For 15 crystals of space group P2/m that contain nitrogen, the table shows the lattice parameter a and maximum zone-centre phonon frequency without LO shift. These were obtained from PET-OMAD-S calculations in UPET 0.3.1.

```
crystal	a (Å)	max. phonon at Γ, no LO shift (cm⁻¹)
BaMg2N2	4.4520	649.6
TiMo2N3	5.1217	696.4
ScAl2InN4	5.2375	668.1
YGa5N6	5.3087	663.3
ZrTi2N3	5.3105	624.3
YAl2InN4	5.3305	650.1
Sc2AlInN4	5.3405	671.3
Y2AlGaN4	5.4296	604.9
Zr2TiN3	5.4503	603.8
Sc5InN6	5.5056	638.3
YSc5N6	5.5612	656.9
LuScIn2N4	5.5649	580.9
YIn5N6	5.7260	561.0
Y6ScAlN8	5.8123	604.6
Y6ScGaN8	5.8582	591.7
```

The maximum zone-centre phonon frequency without LO shift of TiMo2N3 is 696.4 cm⁻¹, the highest in the table. The maximum zone-centre phonon frequency without LO shift of YIn5N6 is 561.0 cm⁻¹, the lowest. Most crystals with a higher maximum zone-centre phonon frequency without LO shift have a smaller lattice parameter a. The rule is not strict. Compare Sc2AlInN4 with BaMg2N2. The maximum zone-centre phonon frequency without LO shift is higher for Sc2AlInN4 (671.3 cm⁻¹) than for BaMg2N2 (649.6 cm⁻¹). Still, the lattice parameter a of Sc2AlInN4 is larger, at 5.3405 Å against 4.4520 Å. Likewise, YSc5N6 has a higher maximum zone-centre phonon frequency without LO shift than ZrTi2N3 (656.9 cm⁻¹ and 624.3 cm⁻¹). Its lattice parameter a does not follow. It is larger, with 5.5612 Å for YSc5N6 and 5.3105 Å for ZrTi2N3.